# Effective hole mass, effective electron mass and minimum direct gap of crystals of four elements from calculation

The effective hole mass, effective electron mass and minimum direct gap shown in the table for 19 crystals of four elements are not measured but computed, using MS2 as implemented in VASP 6.6.1. It should be kept in mind that the geometries come from a prior relaxation with r2SCAN. Unlike the other columns, the mean atomic mass is not computed from the calculations. It is fixed by the formula alone.

| crystal | structure | hole mass (mₑ) | electron mass (mₑ) | mean atomic mass (u) | minimum direct gap (eV) |
|---|---|---|---|---|---|
| RbSn2Sb3O12 | R-3 | 6.24 | 0.38 | 48.90 | 2.24 |
| RbSn2N3O12 | R-3 | 2.79 | 0.68 | 30.94 | 3.22 |
| Ti2InAgO6 | I-42m | 2.16 | 0.37 | 41.44 | 1.62 |
| ZrHf2GeO8 | C2/m | 2.04 | 0.62 | 54.07 | 2.69 |
| ZrHfTi2O8 | Pm | 1.90 | 1.37 | 41.12 | 3.78 |
| SrCaZr2O6 | Cmmm | 1.27 | 0.54 | 40.61 | 3.70 |
| LaLu2YO6 | P4/mmm | 0.87 | 0.64 | 67.38 | 1.31 |
| Mg2GeSnS6 | R3 | 0.78 | 0.21 | 43.23 | 1.71 |
| LaHfNO2 | Pmma | 0.61 | 0.51 | 72.68 | 1.45 |
| Mg2HgSe2S | Cmc2_1 | 0.54 | 0.22 | 73.20 | 2.00 |
| Cu4SiGeS6 | P1 | 0.49 | 0.21 | 45.60 | 0.75 |
| LaTiNO2 | Pmma | 0.49 | 0.48 | 46.56 | 1.05 |
| Zn2SiGeP4 | Pc | 0.35 | 0.44 | 44.42 | 1.72 |
| Zn4Te2SeS | P3m1 | 0.31 | 0.14 | 78.47 | 0.60 |
| Ga2BAsP2 | I-4m2 | 0.24 | 0.36 | 47.85 | 0.90 |
| Zn6Te4SeS | C222 | 0.23 | 0.12 | 84.48 | 1.32 |
| Cd6Te4SeS | C222 | 0.20 | 0.08 | 107.99 | 0.82 |
| Cd6HgTe6Se | Cm | 0.15 | 0.06 | 122.83 | 0.59 |
| Cs2Sn2Br3Cl3 | Pmm2 | 0.12 | 0.25 | 84.93 | 0.98 |

The two ends of the table in effective hole mass are RbSn2Sb3O12, with 6.24 mₑ, and Cs2Sn2Br3Cl3, with 0.12 mₑ, the former having the largest effective hole mass and the latter the smallest effective hole mass. Crystals with a larger minimum direct gap tend to have a larger effective hole mass as well, although this is a tendency rather than a strict rule. A counterexample is provided by Zn2SiGeP4, whose minimum direct gap of 1.72 eV is larger than the 1.31 eV of LaLu2YO6, while its effective hole mass (0.35 mₑ) is nevertheless smaller than the 0.87 mₑ of LaLu2YO6. A mean effective hole mass of 2.04 mₑ is found for the 9 crystals that contain oxygen, against 0.34 mₑ for all the rest.

It should be kept in mind that such calculations say nothing about whether every one of these crystals can be made. Some of them are known only on paper.